We use GPAW 26.7.0 with GLLB-SC to calculate the band gap and effective hole mass of 15 crystals of four elements. The table shows the results. We first relax all structures with r2SCAN+D3(BJ) and then carry out the calculations on them. The mean atomic mass does not come from the calculations. It follows directly from the chemical formula.

```
crystal             band gap (eV)  mean atomic mass (u)  hole mass (mₑ)
PtSnSe2S2 (P2/m)             1.17                  89.3           0.537
WMo3Se2S6 (Pm)               1.34                  68.5           0.803
GeSnSe3S (P3m1)              0.44                  76.7           0.475
W2Te2SeS (P3m1)              0.78                 122.3           0.868
W3MoTe2S6 (Pm)               1.06                  91.3           0.925
Bi2S2ICl (Pmn2_1)            3.25                 107.4           1.081
ZrSnSe2S2 (P3m1)             1.36                  72.0           0.393
WMo3Se2S6 (Cm)               1.27                  68.5           0.835
Mo4Te6SeS (Pm)               0.61                 105.0           1.550
TiSn3Se4S4 (P-3m1)           0.87                  70.7           0.570
WMo3Se6S2 (Cm)               1.30                  84.1           0.994
WMoSe3S (Cm)                 1.37                  91.5           0.957
Bi4S4ICl3 (Pm)               3.00                  99.8           0.861
ZrHfSe3S (Cm)                1.19                  89.8           0.327
WMoTe2Se2 (P-6m2)            0.48                 115.5           0.618
```

- The largest band gap we find is that of Bi2S2ICl, 3.25 eV, and the smallest band gap is that of GeSnSe3S, 0.44 eV.
- In this table, the effective hole mass and the band gap show no clear relation.
- The effective hole mass is almost the same for W2Te2SeS (0.868 mₑ) and Bi4S4ICl3 (0.861 mₑ). Their band gaps, 0.78 eV and 3.00 eV, are clearly different.